The table lists the volume per atom, Poisson's ratio and transverse speed of sound of 6 crystals of space group P4/nmm that contain tellurium. All values were calculated with PET-OMat-S in UPET.

\begin{tabular}{lrrr}
\hline
crystal & volume per atom (Å³) & Poisson's ratio & transverse speed of sound (km/s) \\
\hline
ThBiTe & 31.5 & 0.316 & 1.66 \\
KNaTe & 35.9 & 0.260 & 1.78 \\
SmBiTe & 31.3 & 0.267 & 1.78 \\
ThInTe & 30.1 & 0.302 & 1.84 \\
ThSbTe & 30.2 & 0.290 & 1.97 \\
ThAsTe & 27.6 & 0.279 & 2.06 \\
\hline
\end{tabular}

The volume per atom is largest for KNaTe (35.9 Å³) and smallest for ThAsTe (27.6 Å³). The transverse speed of sound and the volume per atom tend to move in opposite directions. A higher transverse speed of sound mostly goes with a smaller volume per atom.

One exception is KNaTe. It has a higher transverse speed of sound than ThBiTe (1.78 km/s against 1.66 km/s), but a larger volume per atom (35.9 Å³ against 31.5 Å³). Consider ThAsTe 27.6 Å³, ThSbTe 30.2 Å³, ThBiTe 31.5 Å³. One element goes down a group from each crystal to the next. The volume per atom rises every time.